### A table of maximum gap near the Fermi level and distance to the site's neighbours for point defects in crystals that contain sulfur

The table lists the maximum gap near the Fermi level and distance to the site's neighbours of 8 point defects in crystals that contain sulfur. All values were calculated with optB88-vdW in CP2K.

```
crystal    crystal structure                                                              defect  max. gap near the Fermi level (eV)  mean distance to neighbours (Å)
WMoS4                   Pmmn                                                              25% Al                                0.54                             2.42
K2SnAs2S6                P-3                                          Mg-doped, cell of 33 atoms                                1.22                             2.53
W2TeSe2S                P3m1                                          As-doped, cell of 24 atoms                                0.30                             2.56
WMo3Se3S5                 Pm                                          Cl-doped, cell of 24 atoms                                0.54                             2.57
ZrHf2S6                P-3m1                                          Se-doped, cell of 36 atoms                                0.83                             2.68
PtSnS4                 P-3m1  Bi-doped, +2% biaxial strain in the (0001) plane, cell of 24 atoms                                0.41                             2.73
Sb4Te3S3                   –                                   Sn-doped, sheet, cell of 20 atoms                                0.59                             2.98
Pb2SeS                  R-3m                                          Cl-doped, cell of 28 atoms                                0.61                             3.23
```

The largest distance to the site's neighbours belongs to Cl-doped Pb2SeS (3.23 Å), the smallest distance to the site's neighbours to WMoS4 with 25% Al (2.42 Å). The maximum gap near the Fermi level does not follow the distance to the site's neighbours in any clear way.

Averaged over the 3 crystals that contain tungsten, the distance to the site's neighbours is 2.52 Å. For the others it is 2.83 Å. Mg-doped K2SnAs2S6 and As-doped W2TeSe2S are almost level in distance to the site's neighbours, at 2.53 Å and 2.56 Å. In maximum gap near the Fermi level they are well apart, at 1.22 eV and 0.30 eV.